Listed below are mean nearest-neighbour distance, density, maximum atomic spin moment and formation energy for 6 crystals that contain niobium. None of the values is measured, since all come from vdW-DF-C09 calculations in SIESTA.

| crystal | structure | mean nearest-neighbour distance (Å) | density (g/cm³) | max. spin moment of an atom (μB) | formation energy (eV/atom) |
|---|---|---|---|---|---|
| NbV2RuO8 | C2/m | 1.918 | 5.7 | 0.4 | −2.50 |
| NbV2IrO8 | C2/m | 1.931 | 6.9 | 0.8 | −2.41 |
| TiNbV2O8 | C2/m | 1.950 | 4.9 | 1.3 | −2.96 |
| NbFeO4 | I-4m2 | 1.977 | 4.8 | 3.8 | −2.15 |
| NbCrO4 | I-4m2 | 1.977 | 4.9 | 2.6 | −2.49 |
| NbMnO4 | I-4m2 | 1.982 | 4.9 | 3.4 | −2.36 |

Of the crystals listed, NbMnO4 has the largest mean nearest-neighbour distance, at 1.982 Å. The smallest mean nearest-neighbour distance belongs to NbV2RuO8, at 1.918 Å. Crystals with a larger mean nearest-neighbour distance tend to have a larger maximum atomic spin moment. The trend does not hold for NbMnO4 relative to NbFeO4. The mean nearest-neighbour distance is larger for NbMnO4 (1.982 Å) than for NbFeO4 (1.977 Å). The maximum atomic spin moment of NbMnO4 (3.4 μB) is nonetheless smaller than that of NbFeO4 (3.8 μB).